### On the substitution energy, change in volume per atom and distance to the site's neighbours of point defects in crystals that contain silicon

The table below lists the substitution energy, change in volume per atom and distance to the site's neighbours of 12 point defects in crystals that contain silicon, which I calculated with SevenNet-0 in SevenNet 0.13.0.

| crystal | crystal structure | defect | substitution energy (eV) | change in volume (%) | mean distance to neighbours (Å) |
|---|---|---|---|---|---|
| Nb3Si | Pm-3n | Hf-doped, cell of 32 atoms | −0.09 | 0.38 | 3.0107 |
| Si2Ge | P-3m1 | Bi-doped, +1% biaxial strain in the (0001) plane, cell of 24 atoms | 1.16 | 1.84 | 2.6729 |
| Si | diamond | Bi-doped, cell of 54 atoms | 1.00 | 1.20 | 2.6512 |
| FeCo2Si | Heusler | Rh-doped, cell of 32 atoms | −0.17 | 1.41 | 2.5160 |
| Co2NiSi6 | P-3m1 | In-doped, cell of 36 atoms | 0.93 | 1.93 | 2.5095 |
| LaRu2Si2 | I4/mmm | Ge-doped, cell of 25 atoms | 0.40 | 0.72 | 2.5064 |
| Si9Ge7 | P3m1 | Al-doped, cell of 48 atoms | 0.22 | 0.64 | 2.4815 |
| InCuSiSe4 | I-4 | Ga-doped, cell of 35 atoms | −0.21 | −0.22 | 2.4438 |
| SiSn5C6 | P31m | B-doped, cell of 36 atoms | 0.12 | 0.54 | 2.2356 |
| VSi3C4 | P3m1 | B-doped, cell of 32 atoms | 1.45 | 1.63 | 1.9999 |
| TiSiO4 | C2 | Zr-doped, cell of 36 atoms | −0.04 | 1.48 | 1.9746 |
| ZnSiO3 | C2/m | N-doped, cell of 30 atoms | 4.08 | 1.65 | 1.8513 |

Of the crystals in the table, In-doped Co2NiSi6 has the largest change in volume per atom (1.93 %) and Ga-doped InCuSiSe4 the smallest (−0.22 %). Broadly, I see change in volume per atom and substitution energy rising and falling together here, in the sense that a larger change in volume per atom tends to come with a higher substitution energy.

I would point to Rh-doped FeCo2Si and Al-doped Si9Ge7 as a case that goes against this. Although Rh-doped FeCo2Si has the larger change in volume per atom (1.41 %, compared with 0.64 %), its substitution energy (−0.17 eV) is lower than that of Al-doped Si9Ge7 (0.22 eV). With 1.63 % and 1.65 %, B-doped VSi3C4 and N-doped ZnSiO3 are almost equal in change in volume per atom. Their substitution energy, however, is 1.45 eV and 4.08 eV. For the defect energies, atoms are exchanged with the pure elements, and the defects are neutral.